**The band gap and mean nearest-neighbour distance of crystals of space group P4/mmm that contain fluorine**

For 10 crystals of space group P4/mmm that contain fluorine, the band gap and mean nearest-neighbour distance come from calculations with PBEsol in VASP. The table collects them. Whether every crystal in this list can be made is not shown by these calculations. Some are known only on paper.

```
crystal   band gap (eV)  mean nearest-neighbour distance (Å)
KNaF2              5.56                                2.523
Na2ClF             5.17                                2.606
K2CaZnF6           4.58                                2.227
NbSe2F             0.00                                2.253
NbOF2              0.00                                1.975
InH2F              0.00                                1.947
LiNb4O5F           0.00                                2.143
NaNb4O5F           0.00                                2.148
KNb4O5F            0.00                                2.159
RbNb4O5F           0.00                                2.166
```

As a tendency, the band gap is larger in crystals whose mean nearest-neighbour distance is larger. Na2ClF and KNaF2 go against this. Na2ClF has a larger mean nearest-neighbour distance (2.606 Å against 2.523 Å), yet its band gap is smaller (5.17 eV against 5.56 eV). A similar mean nearest-neighbour distance does not mean a similar band gap. K2CaZnF6 has 2.227 Å and NbSe2F has 2.253 Å, but their band gaps are 4.58 eV and 0.00 eV. Na2ClF has the largest mean nearest-neighbour distance in the table, 2.606 Å. InH2F has the smallest, 1.947 Å.